## Point defects in crystals that contain oxygen: maximum gap near the Fermi level and maximum atomic spin moment

This table summarizes maximum gap near the Fermi level and maximum atomic spin moment of 13 point defects in crystals that contain oxygen, as computed at the HSEsol level with the unnamed plane-wave code. The structures used here come from relaxations with PBE.

<table>
<tr><th>crystal</th><th>crystal structure</th><th>defect</th><th>max. gap near the Fermi level (eV)</th><th>max. spin moment of an atom (μB)</th></tr>
<tr><td>Mg4ZnO5</td><td>R-3m</td><td>N-doped, cell of 40 atoms</td><td>3.2</td><td>0.6</td></tr>
<tr><td>LuScTa2O8</td><td>C2</td><td>Ta vacancy (site 2 of 2), cell of 23 atoms</td><td>2.9</td><td>1.1</td></tr>
<tr><td>HfGeO4</td><td>Cmmm</td><td>Ge vacancy, cell of 47 atoms</td><td>1.8</td><td>0.7</td></tr>
<tr><td>HfCdO3</td><td>Cm</td><td>Hf vacancy (7-fold site), cell of 29 atoms</td><td>1.7</td><td>0.6</td></tr>
<tr><td>BaTiO3</td><td>R3m</td><td>Ti interstitial, cell of 36 atoms</td><td>1.9</td><td>0.7</td></tr>
<tr><td>Mg2TiO4</td><td>spinel</td><td>Mg vacancy, cell of 27 atoms</td><td>4.3</td><td>0.4</td></tr>
<tr><td>Sr2ZrHfO6</td><td>I4/m</td><td>N-doped, cell of 30 atoms</td><td>3.4</td><td>0.7</td></tr>
<tr><td>LaHf2AgO6</td><td>Pmn2_1</td><td>N-doped, cell of 40 atoms</td><td>2.2</td><td>0.5</td></tr>
<tr><td>HfZnFe2O6</td><td>R3</td><td>Zn vacancy, cell of 39 atoms</td><td>1.7</td><td>4.0</td></tr>
<tr><td>MgTiO3</td><td>R-3</td><td>Li-doped, cell of 40 atoms</td><td>4.8</td><td>0.1</td></tr>
<tr><td>SrMoO4</td><td>I4_1/a</td><td>Sr vacancy, cell of 23 atoms</td><td>3.5</td><td>0.5</td></tr>
<tr><td>Mg3Zn2O5</td><td>R-3m</td><td>Cu-doped, cell of 40 atoms</td><td>1.8</td><td>0.6</td></tr>
<tr><td>Mg2SiGeO6</td><td>R3</td><td>Mg vacancy (site 1 of 2), cell of 39 atoms</td><td>5.1</td><td>0.3</td></tr>
</table>

On average, maximum gap near the Fermi level is 3.8 eV for the 5 crystals that contain magnesium and 2.4 eV for the rest. The data show a tendency for maximum gap near the Fermi level to be smaller where maximum atomic spin moment is larger. This does not hold for the Ta vacancy in LuScTa2O8 and the Hf vacancy in HfCdO3: the Ta vacancy in LuScTa2O8 has the larger maximum atomic spin moment (1.1 μB against 0.6 μB), but its maximum gap near the Fermi level is larger (2.9 eV against 1.7 eV).